**Crystals of space group Pmm2: density and volume per atom**

This table contains density and volume per atom of 11 crystals of space group Pmm2. The values come from PBE calculations run in VASP. The column for mean atomic mass is computed from the formula alone. With PBE, volumes are usually slightly overestimated and densities correspondingly slightly underestimated.

```
crystal,density (g/cm³),volume per atom (Å³),mean atomic mass (u)
Ga3Au3Sb2,9.19,23.6,130.4
Cu3Ag3Bi2,10.10,19.2,116.5
SrPbPI,4.13,45.5,113.2
InAg2,9.05,20.2,110.2
Ba2HfTiSe6,5.83,27.8,97.5
AlBiAsP,5.05,28.1,85.5
ZrTiSiGe,5.75,17.3,60.0
SrCaHf2O6,6.82,14.1,58.1
B4Sb3N,5.82,15.1,52.8
Nb4C3N,7.66,11.4,52.7
KScSn2O6,4.93,14.1,41.7
```

Crystals with a larger volume per atom tend to have a higher mean atomic mass as well. Compared with Cu3Ag3Bi2, AlBiAsP has a larger volume per atom (28.1 Å³ against 19.2 Å³) but a lower mean atomic mass (85.5 u against 116.5 u), contrary to the tendency. SrPbPI has the largest volume per atom, at 45.5 Å³. Nb4C3N has the smallest, at 11.4 Å³.